# Calculated values: band gaps of crystals with the wurtzite structure that contain nitrogen

In the following table, 6 crystals with the wurtzite structure that contain nitrogen are compared by their band gaps, as calculated with r2SCAN+rVV10 in VASP. Structural relaxation preceded the calculations and was carried out with PBEsol. As a quantity determined by the formula, the mean atomic mass is not among the calculated results.

| crystal | mean atomic mass (u) | band gap (eV) |
|---|---|---|
| GaN | 42 | 2.3 |
| BN | 12 | 5.7 |
| NbN | 53 | 0.0 |
| MoN | 55 | 0.0 |
| WN | 99 | 0.0 |
| AlN | 20 | 4.8 |

Along BN 5.7 eV, AlN 4.8 eV, GaN 2.3 eV, where a single element is exchanged for the one below it in the periodic table, every step brings a decrease in band gap. Across the table, the band gap is usually smaller where the mean atomic mass is higher.